Formation energy, bulk modulus, maximum zone-centre phonon frequency without LO shift and minimum optical phonon frequency computed for crystals of three elements

Calculations with PBE in the unnamed code were carried out for 16 crystals of three elements, and the resulting formation energy, bulk modulus, maximum zone-centre phonon frequency without LO shift and minimum optical phonon frequency are tabulated below.

```
crystal   structure  formation energy (eV/atom)  bulk modulus (GPa)  max. phonon at Γ, no LO shift (cm⁻¹)  min. optical phonon at Γ (cm⁻¹)
Ti2N2O       Cmc2_1                       -1.83              101.55                                847.56                           113.62
TaCuO3         Cmcm                       -1.96               49.83                                807.65                            45.37
Ta6CN5         Amm2                       -1.05              299.95                                752.27                           135.87
ZnWO3          C2/m                       -1.61              156.17                                732.67                            91.55
HfTa3C4       Pm-3m                       -0.75              303.09                                647.33                           147.63
AlW3C2     P6_3/mmc                        0.10              239.49                                640.25                            29.14
ZrTaN2        P-6m2                       -1.36              286.69                                639.01                           135.36
Si5GeSn2         Cm                        0.13               65.92                                429.34                            64.84
LiSbS3          R3c                       -0.36               44.03                                314.49                            90.78
AlGaFe2      P4/mmm                       -0.19              176.81                                313.32                           203.84
Hg3SeS2        P3m1                       -0.17               47.12                                258.57                            16.62
TaNb2Sb3         Cm                       -0.09              129.69                                230.15                            70.71
TaNb3Sb4       Pmm2                       -0.11              128.83                                229.39                            50.29
InCuSe2       I-42d                       -0.44               53.39                                196.92                            56.80
GaIn3Sb4         Cm                       -0.11               37.97                                185.05                            29.40
ZnCdSb4        F222                        0.01               31.00                                163.51                            31.46
```

The highest bulk modulus in the table is found for HfTa3C4 (303.09 GPa), the lowest for ZnCdSb4 (31.00 GPa). The minimum optical phonon frequency mostly increases along with the bulk modulus. AlW3C2 does not follow this tendency. Compared with LiSbS3, it has the higher bulk modulus (239.49 GPa against 44.03 GPa), but the lower minimum optical phonon frequency (29.14 cm⁻¹ against 90.78 cm⁻¹).